## C-axis product of resistivity and mean free path, density of states near the Fermi level and maximum zone-centre phonon frequency without LO shift in crystals of space group P4mm

The table lists the calculated c-axis product of resistivity and mean free path, density of states near the Fermi level and maximum zone-centre phonon frequency without LO shift of 10 crystals of space group P4mm, obtained with PBEsol in VASP 6.6.1.

```
crystal	c-axis product of resistivity and mean free path (×10⁻¹⁶ Ω m²)	DOS within 0.2 eV of the Fermi level (states/eV per atom)	max. phonon at Γ, no LO shift (cm⁻¹)
NiPtSi2	13.0	0.3	414
TaAlRhRu	9.2	0.6	340
NbAlCoCu	27.5	0.6	330
NbAlCoIr	8.8	0.6	353
CoNiCu2	10.9	0.7	291
CuRuMo2	10.2	1.0	231
TiCu2Mo	17.3	1.0	245
NbCo2Mo	9.1	1.1	244
Co2NiPt	7.9	1.2	265
TiTaNb2	5.5	1.6	235
```

Crystals with a higher density of states near the Fermi level generally have a lower maximum zone-centre phonon frequency without LO shift. Although the density of states near the Fermi level of Co2NiPt is higher than that of CuRuMo2 (1.2 states/eV per atom against 1.0 states/eV per atom), its maximum zone-centre phonon frequency without LO shift is higher (265 cm⁻¹ against 231 cm⁻¹). Of the crystals listed, NiPtSi2 has the highest maximum zone-centre phonon frequency without LO shift (414 cm⁻¹) and CuRuMo2 the lowest maximum zone-centre phonon frequency without LO shift (231 cm⁻¹). Averaged over the 3 crystals that contain molybdenum, the maximum zone-centre phonon frequency without LO shift is 240 cm⁻¹, compared with 318 cm⁻¹ for the rest.